**Table of longitudinal speed of sound and elastic constant C11, crystals that contain cadmium**

Calculated values (PBEsol, VASP 6.6.1) of the longitudinal speed of sound and elastic constant C11 are tabulated for 12 crystals that contain cadmium.

```
crystal,longitudinal speed of sound (km/s),C11 (GPa)
HgCdSe2 (P4/mmm),3.532,105.55
CdCuO2 (P-4m2),4.832,261.03
MgCdSe2 (R3m),3.944,75.74
MgCdSe2 (P3m1),3.918,70.79
CaCd2Sb2 (P-3m1),3.419,83.11
Sr2CdSe2F2 (P-4m2),4.178,105.83
Cd2SeO (P-4m2),3.731,108.07
In2CdSnAs4 (I-42m),3.978,76.96
HgCdTe2 (P6_3mc),2.948,60.89
CdS (rock salt),4.715,144.79
CdTe (zinc blende),3.203,52.73
MgCd3SeS3 (R3m),4.254,85.83
```

- Where the longitudinal speed of sound is higher, the elastic constant C11 is mostly higher too.
- An exception is MgCdSe2 (R3m): its longitudinal speed of sound is higher than that of HgCdSe2 (3.944 km/s against 3.532 km/s), yet its elastic constant C11 is lower (75.74 GPa against 105.55 GPa).
- An exception is also observed between MgCdSe2 (P3m1) and CaCd2Sb2. With longitudinal speed of sound values of 3.918 km/s and 3.419 km/s, the higher longitudinal speed of sound belongs to MgCdSe2 (P3m1). However, the elastic constant C11 of MgCdSe2 (P3m1) (70.79 GPa) is lower than that of CaCd2Sb2 (83.11 GPa).
- The longitudinal speed of sound of CdCuO2, 4.832 km/s, is the highest longitudinal speed of sound in the table. At the other end stands HgCdTe2 with 2.948 km/s.